# Density, mean nearest-neighbour distance and formation energy in crystals of four elements

This table gives calculated values of the density, mean nearest-neighbour distance and formation energy for 13 crystals of four elements. The calculations were carried out with SevenNet-l3i5 in SevenNet. The column for mean atomic mass comes from the chemical formula alone and not from the calculations.

```json
[
  {"crystal": "Na2TaNbO6", "structure": "Pmm2", "density (g/cm³)": 5.369, "mean atomic mass (u)": 41.58, "mean nearest-neighbour distance (Å)": 2.070, "formation energy (eV/atom)": -2.52},
  {"crystal": "ZnCuSn2O4", "structure": "P4mm", "density (g/cm³)": 5.505, "mean atomic mass (u)": 53.79, "mean nearest-neighbour distance (Å)": 2.075, "formation energy (eV/atom)": -1.08},
  {"crystal": "Sr2TiSnO6", "structure": "Amm2", "density (g/cm³)": 5.506, "mean atomic mass (u)": 43.78, "mean nearest-neighbour distance (Å)": 2.098, "formation energy (eV/atom)": -2.66},
  {"crystal": "Hf2NbVN4", "structure": "C2/m", "density (g/cm³)": 10.656, "mean atomic mass (u)": 69.61, "mean nearest-neighbour distance (Å)": 2.163, "formation energy (eV/atom)": -1.38},
  {"crystal": "Hf2TiCN2", "structure": "P3m1", "density (g/cm³)": 10.834, "mean atomic mass (u)": 74.15, "mean nearest-neighbour distance (Å)": 2.219, "formation energy (eV/atom)": -1.53},
  {"crystal": "Ba2SrHf3O9", "structure": "Cmmm", "density (g/cm³)": 7.884, "mean atomic mass (u)": 69.45, "mean nearest-neighbour distance (Å)": 2.257, "formation energy (eV/atom)": -3.38},
  {"crystal": "SrZrNi4P4", "structure": "C2/m", "density (g/cm³)": 6.237, "mean atomic mass (u)": 53.75, "mean nearest-neighbour distance (Å)": 2.361, "formation energy (eV/atom)": -0.84},
  {"crystal": "Ca4NbPS8", "structure": "C2/m", "density (g/cm³)": 2.841, "mean atomic mass (u)": 38.62, "mean nearest-neighbour distance (Å)": 2.498, "formation energy (eV/atom)": -1.24},
  {"crystal": "Al4CoRhRu2", "structure": "P4/mmm", "density (g/cm³)": 7.467, "mean atomic mass (u)": 58.99, "mean nearest-neighbour distance (Å)": 2.551, "formation energy (eV/atom)": -0.81},
  {"crystal": "K2OsBrCl5", "structure": "I4mm", "density (g/cm³)": 3.374, "mean atomic mass (u)": 58.40, "mean nearest-neighbour distance (Å)": 2.638, "formation energy (eV/atom)": -1.17},
  {"crystal": "Rb2ZnNiCl6", "structure": "P-3m1", "density (g/cm³)": 3.177, "mean atomic mass (u)": 50.77, "mean nearest-neighbour distance (Å)": 2.652, "formation energy (eV/atom)": -1.36},
  {"crystal": "BaZrAg2Te4", "structure": "Cmm2", "density (g/cm³)": 5.525, "mean atomic mass (u)": 119.34, "mean nearest-neighbour distance (Å)": 2.843, "formation energy (eV/atom)": -0.76},
  {"crystal": "Y4MgScOs2", "structure": "R-3m", "density (g/cm³)": 7.355, "mean atomic mass (u)": 100.67, "mean nearest-neighbour distance (Å)": 3.057, "formation energy (eV/atom)": -0.09}
]
```

The formation energy and the mean nearest-neighbour distance tend to rise together: most crystals with a higher formation energy also have a larger mean nearest-neighbour distance. The comparison of ZnCuSn2O4 with Ba2SrHf3O9 runs against this pattern. Although ZnCuSn2O4 has a higher formation energy (−1.08 eV/atom versus −3.38 eV/atom), its mean nearest-neighbour distance of 2.075 Å is smaller than that of Ba2SrHf3O9 (2.257 Å).